Listed below are the substitution energy and distance to the site's neighbours of 12 antimony-doped crystals that contain tin, as calculated with PET-MAD-S 1.6 in UPET 0.3.1.

```
crystal      crystal structure                      defect  substitution energy (eV)  mean distance to neighbours (Å)
SiSnC                     P3m1  Sb-doped, cell of 24 atoms                      0.92                             2.20
Si6GeSn                  P-42m  Sb-doped, cell of 32 atoms                      0.57                             2.60
BeSnAs2                    R3m  Sb-doped, cell of 28 atoms                      0.95                             2.61
SiGe2Sn                    R3m  Sb-doped, cell of 28 atoms                      0.33                             2.64
Si5Ge6Sn                  P31m  Sb-doped, cell of 36 atoms                      0.54                             2.65
Si3Sn2                    R-3m  Sb-doped, cell of 30 atoms                      0.07                             2.72
Ge3Sn                     P3m1  Sb-doped, cell of 36 atoms                      0.33                             2.76
GaPt6Sn                 P4/mmm  Sb-doped, cell of 32 atoms                      0.61                             2.86
Sn2Pb3Se3S2                 Cm  Sb-doped, cell of 30 atoms                      1.24                             2.91
SnSe                 rock salt  Sb-doped, cell of 32 atoms                      0.57                             3.06
SnPb5Te4S2                  Pm  Sb-doped, cell of 24 atoms                      1.43                             3.14
Hf2SnC                P6_3/mmc  Sb-doped, cell of 32 atoms                     −0.15                             3.19
```

Sb-doped SnPb5Te4S2 has the highest substitution energy of all entries (1.43 eV), while Sb-doped Hf2SnC has the lowest (−0.15 eV). The substitution energy does not follow the distance to the site's neighbours in any clear way in this set.